The volume per atom and formation energy shown for the following 9 crystals that contain lithium were obtained by calculation, with PBEsol as the method and GPAW 26.7.0 as the code.

```
crystal      structure  volume per atom (Å³)  formation energy (eV/atom)
LiCuBi2S6           R3                  21.1                      −0.206
Li2AlGa2As        P3m1                  17.9                      −0.246
CaLiGa2          F-43m                  19.0                      −0.277
Li8Cd4PdSn3      Pm-3m                  17.1                      −0.328
LiPdSn2        Heusler                  18.6                      −0.408
LiAg2PS4         I-42m                  20.7                      −0.443
LiIn2Rh        Heusler                  16.6                      −0.450
LiY3TeSeS3         P-6                  35.5                      −1.392
Li6ICl5           Cmmm                  18.2                      −1.761
```

Knowing the formation energy of a crystal here says little about its volume per atom. The 3 crystals that contain sulfur have a mean volume per atom of 25.8 Å³, while the others have a mean of 17.9 Å³. Of all entries, LiIn2Rh shows the smallest volume per atom, 16.6 Å³, while LiY3TeSeS3 shows the largest, 35.5 Å³.